### Calculated electron affinity and minimum direct gap of films with (110) faces

The table below collects the electron affinity and minimum direct gap for 6 films with (110) faces. Every value comes from an MS2 calculation carried out in GPAW 26.7.0. The crystal structures used here had already been relaxed with r2SCAN before these calculations were run.

| crystal | crystal structure | film | electron affinity (eV) | minimum direct gap (eV) |
|---|---|---|---|---|
| LiCl(110) | rock salt | 9.0 Å | 1.308 | 5.543 |
| Li2Se(110) | antifluorite | 12.8 Å | 1.762 | 3.663 |
| SnC(110) | zinc blende | 9.0 Å, H-capped | 2.814 | 1.842 |
| AlN(110) | zinc blende | 6.2 Å | 3.005 | 3.014 |
| LiGaSe2(110) | I-42d | 10.4 Å | 3.416 | 2.829 |
| TiRhAs(110) | half-Heusler | 4.1 Å | 3.829 | 0.515 |

The minimum direct gap ranges from 0.515 eV for TiRhAs(110) up to 5.543 eV for LiCl(110). In general, the electron affinity runs against the minimum direct gap: where the minimum direct gap is larger, the electron affinity is usually smaller. One departure from this trend is AlN(110): its minimum direct gap of 3.014 eV is larger than that of SnC(110) (1.842 eV), yet its electron affinity, 3.005 eV, is larger than the 2.814 eV of SnC(110).